For 9 films that contain gallium we calculated the electron affinity and minimum direct gap with HSE06@PBE, using GPAW. The results are collected in the table below. Before these calculations, all structures had been relaxed with LDA.

| crystal | crystal structure | film | electron affinity (eV) | minimum direct gap (eV) |
|---|---|---|---|---|
| GaInO3(10-10) | P6_3/mmc | 11.4 Å | 4.43 | 2.9 |
| Ga2O3(100) | – | 12 Å, Ga at the surface | 4.13 | 4.2 |
| GaIn2AsP2(010) | Imm2 | 18.3 Å | 3.73 | 1.6 |
| AlGa2In2As5(010) | Cm | 8.2 Å | 3.71 | 1.9 |
| GaN(110) | – | 8 Å, Ga at the surface | 3.71 | 2.9 |
| GaAlAs2(010) | Cm | 9.9 Å | 3.65 | 2.3 |
| GaSb(110) | zinc blende | 4.3 Å | 3.63 | 1.9 |
| Ga3AlN4(010) | Cm | 4.7 Å | 3.54 | 2.8 |
| GaPO4(110) | C222_1 | 9.7 Å | 3.44 | 6.0 |

Of the crystals listed, GaInO3(10-10) has the largest electron affinity (4.43 eV) and GaPO4(110) has the smallest electron affinity (3.44 eV). Comparing the minimum direct gap column with the electron affinity column, we find no clear pattern between the two. Group the rows into the 3 crystals that contain oxygen and the rest. The first group has a mean electron affinity of 4.00 eV, the second a mean of 3.66 eV.